The table lists the band gap, ionisation energy and electron affinity of 13 films with (100) faces, calculated with HSEsol in the unnamed code. Structures: relaxed with PBEsol before these calculations.

```
crystal,crystal structure,film,band gap (eV),ionisation energy (eV),electron affinity (eV)
Sc4InN5(100),C2/m,13.8 Å,0.46,3.684,3.23
Al2GaInN4(100),I-4,4.6 Å,1.58,4.857,3.28
MgZn3O4(100),–,"11 Å, Mg at the surface",2.97,6.383,3.41
Zn5TeSe4(100),I-4m2,6.1 Å,2.35,5.861,3.51
Ga2InAs3(100),Imm2,10.2 Å,1.42,5.315,3.89
Zn5Se2S3(100),C2,17.3 Å,2.27,6.363,4.09
BaScIO2(100),Cmcm,12.1 Å,2.87,7.073,4.20
TiO2(100),P2_1/c,4.7 Å,3.87,8.785,4.92
SnSiO4(100),I-4,7.9 Å,4.79,9.736,4.95
Ba2SnPbO6(100),–,"9 Å, O at the surface",1.70,6.957,5.25
HgSO4(100),Pmn2_1,13.1 Å,3.14,8.703,5.56
Ba6Sn3Pb3Se4O14(100),–,"9 Å, Se at the surface",0.63,6.892,6.27
Ba6Sn3Pb3S4O14(100),–,"9 Å, S at the surface",1.00,7.286,6.28
```

The band gap tends to be larger where the ionisation energy is higher. This does not hold for Ba6Sn3Pb3S4O14(100) and Zn5TeSe4(100). The ionisation energy of Ba6Sn3Pb3S4O14(100), 7.286 eV, exceeds the 5.861 eV of Zn5TeSe4(100), but the band gap of Ba6Sn3Pb3S4O14(100) is smaller: 1.00 eV against 2.35 eV. Average band gap of the 3 crystals that contain lead: 1.11 eV. Of the others: 2.57 eV. SnSiO4(100) has the largest band gap in the table, 4.79 eV, and Sc4InN5(100) the smallest, 0.46 eV.